Volume per atom, density and formation energy across crystals that contain nitrogen

Calculated volume per atom, density and formation energy for 10 crystals that contain nitrogen follow. Method: PBE, program: VASP. The mass column is derived from the formula alone.

| crystal | volume per atom (Å³) | density (g/cm³) | formation energy (eV/atom) | mean atomic mass (u) |
|---|---|---|---|---|
| WMoN2 (Cc) | 10.2 | 12.51 | -0.3234 | 77.0 |
| TaNbCN (Pma2) | 11.0 | 11.36 | -0.8453 | 75.0 |
| Ta3Nb3C4N2 (Pm) | 12.0 | 10.33 | -0.5186 | 74.8 |
| NbMoN2 (R-3m) | 10.5 | 8.58 | -0.5204 | 54.2 |
| Ga5AsN4 (Cm) | 13.7 | 5.83 | -0.2591 | 48.0 |
| AlGaPN (P222_1) | 15.5 | 3.79 | -0.4754 | 35.4 |
| Al2Ga2PN3 (Amm2) | 13.4 | 4.14 | -0.5737 | 33.3 |
| CaTiPN (R3m) | 15.1 | 3.66 | -1.1072 | 33.2 |
| Ti3CN2 (Immm) | 9.8 | 5.20 | -1.4875 | 30.6 |
| GaAl3N4 (P-43m) | 10.9 | 3.93 | -1.1600 | 25.8 |

The table shows a tendency for mean atomic mass to follow density. Crystals with a higher density mostly have a higher mean atomic mass. An exception: Ti3CN2 has a higher density than AlGaPN (5.20 g/cm³, 3.79 g/cm³), while its mean atomic mass of 30.6 u is lower than the 35.4 u of AlGaPN.

Why AlGaPN is less dense than Ti3CN2 even with heavier atoms: each atom of AlGaPN has 15.5 Å³, each atom of Ti3CN2 only 9.8 Å³. As density is mean atomic mass over volume per atom, that accounts for it. Density is highest for WMoN2, at 12.51 g/cm³, and lowest for CaTiPN, at 3.66 g/cm³. The 3 crystals that contain niobium have a mean density of 10.09 g/cm³. The others average 5.58 g/cm³.